### Computed band gap and effective hole mass across crystals that contain gallium

The table below lists the band gap and effective hole mass of 8 crystals that contain gallium, calculated with r2SCAN in the unnamed plane-wave code. Unlike the other columns, the mean atomic mass is taken from the formula rather than calculated.

| crystal | structure | band gap (eV) | hole mass (mₑ) | mean atomic mass (u) |
|---|---|---|---|---|
| AlGa4Sb5 | I-4m2 | 0.6 | 0.089 | 91.47 |
| GaInN2 | Cm | 0.8 | 0.265 | 53.14 |
| Ga2Cu2TeS3 | C2 | 1.0 | 0.345 | 61.29 |
| Sc8Al2GaInN12 | P-1 | 1.2 | 0.716 | 31.93 |
| ScGaO3 | P6_3/mmc | 3.5 | 1.117 | 32.54 |
| YAlGaN3 | Cm | 2.7 | 1.176 | 37.94 |
| GaBiO3 | I4/mcm | 1.8 | 1.536 | 65.34 |
| YMgGaSnN4 | Pm | 1.2 | 2.380 | 44.71 |

The largest effective hole mass in the table belongs to YMgGaSnN4 (2.380 mₑ), the smallest to AlGa4Sb5 (0.089 mₑ). Where effective hole mass is larger, band gap is usually larger too. Against the tendency, YMgGaSnN4 shows a larger effective hole mass than ScGaO3 (2.380 mₑ vs. 1.117 mₑ), while its band gap is smaller (1.2 eV vs. 3.5 eV).